Calculations with LDA (VWN), run in FLEUR, provide the net spin moment per atom and band gap of the 8 crystals of space group R-3m in the table below. A relaxation with rev-vdW-DF2 precedes these calculations and supplies the structures. The mean atomic mass in the table follows from the formula rather than from the calculations.

```
crystal	net moment per atom (μB)	band gap (eV)	mean atomic mass (u)
Li2Ni3F8	0.46	1.01	26
NiI2	0.62	0.00	104
NiBr2	0.66	0.23	73
NiCl2	0.67	0.57	43
MnBi2P2I2	0.69	0.00	113
MnS2	0.90	0.00	40
FeCl2	1.33	0.00	42
MnCl2	1.67	1.21	42
```

Knowing the net spin moment per atom of a crystal in this table tells us little about its mean atomic mass. Of all entries, MnCl2 has the largest net spin moment per atom, at 1.67 μB, and Li2Ni3F8 the smallest net spin moment per atom, at 0.46 μB. The net spin moment per atom drops steadily as we replace one element by the next one down its group: NiCl2 0.67 μB, NiBr2 0.66 μB, NiI2 0.62 μB. Crystals that contain chlorine, 3 in this table, reach a mean net spin moment per atom of 1.22 μB, while the others average 0.67 μB.